This table covers 15 films with (110) faces. Their ionisation energy, mean nearest-neighbour distance and minimum direct gap were calculated in VASP at the PBEsol level.

```
crystal	crystal structure	film	ionisation energy (eV)	mean nearest-neighbour distance (Å)	minimum direct gap (eV)
BaSrS2(110)	–	8 Å, Ba at the surface	3.6	2.941	2.1
SnS(110)	rock salt	12.2 Å	4.4	2.650	0.6
Mg4ZnO5(110)	I4/mmm	8.5 Å	4.9	2.096	2.9
InAs(110)	zinc blende	10.8 Å	4.9	2.624	0.6
CsI(110)	CsCl type	9.6 Å	4.9	3.874	3.4
CuInS2(110)	I-42d	5.8 Å	5.2	2.273	0.9
CdSnP2(110)	I-42d	8.3 Å	5.2	2.494	1.1
Mg2SeS(110)	P4/mmm	8.0 Å	5.5	2.594	2.3
Sn2IF3(110)	Cmcm	4.1 Å	5.7	2.289	2.9
Ga2SeS(110)	Pmn2_1	10.4 Å	5.7	2.332	1.5
Li2GeO3(110)	Cmc2_1	9.5 Å	6.0	1.783	3.5
MgSe(110)	zinc blende	12.6 Å	6.3	2.532	2.7
SnO2(110)	rutile	10.1 Å	7.3	2.029	0.8
Cs2NiF6(110)	Fm-3m	12.5 Å	7.4	2.070	1.4
TiO2(110)	P4_2/mnm	9.7 Å	7.4	1.884	1.4
```

Averaged over the 3 entries that contain magnesium, the minimum direct gap is 2.6 eV. For the rest it is 1.7 eV. Comparing minimum direct gap with ionisation energy across the table reveals no clear pattern.